**Calculated densities of states near the Fermi level of crystals of four elements**

Here are the densities of states near the Fermi level I calculated for 15 crystals of four elements, using PBEsol as implemented in CP2K 2026.2. The crystal structures themselves had been relaxed beforehand with r2SCAN. The mean atomic mass follows from the formula of each crystal and is not one of the calculated results. Calculations like these leave open whether all of the crystals can be made, and some have so far only been described on paper.

| crystal | mean atomic mass (u) | DOS within 0.2 eV of the Fermi level (states/eV per atom) |
|---|---|---|
| RuPbBi2O6 (Pmm2) | 82.2 | 0.22 |
| CuAgPdSn (R3m) | 99.1 | 0.34 |
| Hf2TaNbN4 (P-6m2) | 85.9 | 0.34 |
| In2Ag2Au3Sn3 (Pm) | 139.2 | 0.39 |
| TiTa2W2C5 (Imm2) | 83.8 | 0.40 |
| Hf2NbMoN4 (P-6m2) | 75.2 | 0.41 |
| ZrMo2CN2 (Imm2) | 53.9 | 0.42 |
| SrPd2BiP (I4mm) | 108.1 | 0.44 |
| BaSrCo2O6 (P-6m2) | 43.9 | 0.44 |
| TiTa2Cr2C5 (I4/mmm) | 57.4 | 0.45 |
| V3Al2WC2 (P3m1) | 51.8 | 0.54 |
| Hf2VNiSi4 (Pm) | 72.4 | 0.54 |
| BaSrCo2O6 (P4/mmm) | 43.9 | 0.67 |
| TaAlW4Mo2 (P4/mmm) | 141.9 | 0.76 |
| NiPd2MoGe2 (P-4m2) | 85.5 | 1.06 |

NiPd2MoGe2 comes out with the highest density of states near the Fermi level in the table (1.06 states/eV per atom), and RuPbBi2O6 with the lowest density of states near the Fermi level (0.22 states/eV per atom). In this set of crystals, knowing the density of states near the Fermi level tells you little about the mean atomic mass. The mean density of states near the Fermi level is 0.66 states/eV per atom for the 4 crystals that contain molybdenum and 0.43 states/eV per atom for all the others.